The lattice parameter a and density of 7 crystals of space group P4/nmm that contain bismuth are given below. Each value is a calculated result. The calculations used rev-vdW-DF2 in CP2K.

```
crystal  a (Å)  density (g/cm³)
La2BiN    4.84              7.4
LiCdBi    4.54              7.5
Lu2BiN    4.44             10.9
LiMgBi    4.41              5.6
BaBiS2F   4.23              5.6
SrBiS2F   4.09              5.4
CaBiS2F   3.98              5.0
```

The largest lattice parameter a belongs to La2BiN, with 4.84 Å. The smallest belongs to CaBiS2F, with 3.98 Å. The lattice parameter a mostly grows with the density. A few crystals may break this pattern. Compare Lu2BiN with La2BiN. The density is higher for Lu2BiN, at 10.9 g/cm³ against 7.4 g/cm³. The lattice parameter a of Lu2BiN, 4.44 Å, is nevertheless smaller than that of La2BiN, 4.84 Å. Only one element differs along CaBiS2F 3.98 Å, SrBiS2F 4.09 Å, BaBiS2F 4.23 Å. It moves down the periodic table within its group. The lattice parameter a goes up each time.